Mean nearest-neighbour distances computed for crystals of space group P-3m1

For 10 crystals of space group P-3m1, the table reports the mean nearest-neighbour distances, computed at the PBEsol level in VASP 6.6.1. The mean atomic mass is determined by the formula and is therefore independent of the method used.

\begin{tabular}{lrr}
\hline
crystal & mean atomic mass (u) & mean nearest-neighbour distance (Å) \\
\hline
WMoB4 & 54 & 1.9320 \\
CrWN2 & 66 & 2.0642 \\
Sc5TiN6 & 30 & 2.1940 \\
Al6CoNiRu & 42 & 2.4363 \\
AlIn2Ni3 & 72 & 2.5692 \\
In4NiCu7 & 80 & 2.6130 \\
PtSb2 & 146 & 2.6774 \\
CuPd5Sn6 & 109 & 2.6942 \\
PtSn3Te8 & 131 & 2.8456 \\
Ge2SnTe3 & 108 & 2.9908 \\
\hline
\end{tabular}

Ge2SnTe3 shows the largest mean nearest-neighbour distance in the set, 2.9908 Å, while WMoB4 shows the smallest, 1.9320 Å. As a tendency, the mean atomic mass is higher for crystals whose mean nearest-neighbour distance is larger. Ge2SnTe3 and PtSb2 run against the tendency: with a mean nearest-neighbour distance of 2.9908 Å against 2.6774 Å, Ge2SnTe3 has the larger mean nearest-neighbour distance, whereas its mean atomic mass, 108 u against 146 u, is lower.